## Data set: effective electron mass and band gap of crystals that contain tin

The data set covers 7 crystals that contain tin. Their effective electron mass and band gap are computed values, from PBEsol calculations run in PySCF. The calculations use structures previously relaxed with a different method, PBE. Unlike the other columns, the mean atomic mass comes straight from the composition and involves no calculation of the crystal.

```
crystal,electron mass (mₑ),band gap (eV),mean atomic mass (u)
Ge3SnTe2SeS (Pm),0.38,0.52,87.9
Si5Sn3 (C2/c),0.24,0.43,62.1
Ge3SnTe2S2 (Pm),0.17,0.55,82.0
ZrHfSn2O8 (Cmm2),0.41,2.31,52.9
HfSi2SnO8 (I-4m2),0.40,2.41,40.1
SrSn2PbO6 (P4/mmm),0.19,0.75,62.8
GeSn2Te2Se (P3m1),0.36,0.37,107.4
```

HfSi2SnO8 has the largest band gap of all entries, at 2.41 eV. At the other end is GeSn2Te2Se, with 0.37 eV. In most cases, the entries with a higher mean atomic mass are those with a smaller band gap. One counter-example is Ge3SnTe2S2, whose mean atomic mass of 82.0 u is higher than the 62.1 u of Si5Sn3. Even so, its band gap is larger, at 0.55 eV compared with 0.43 eV.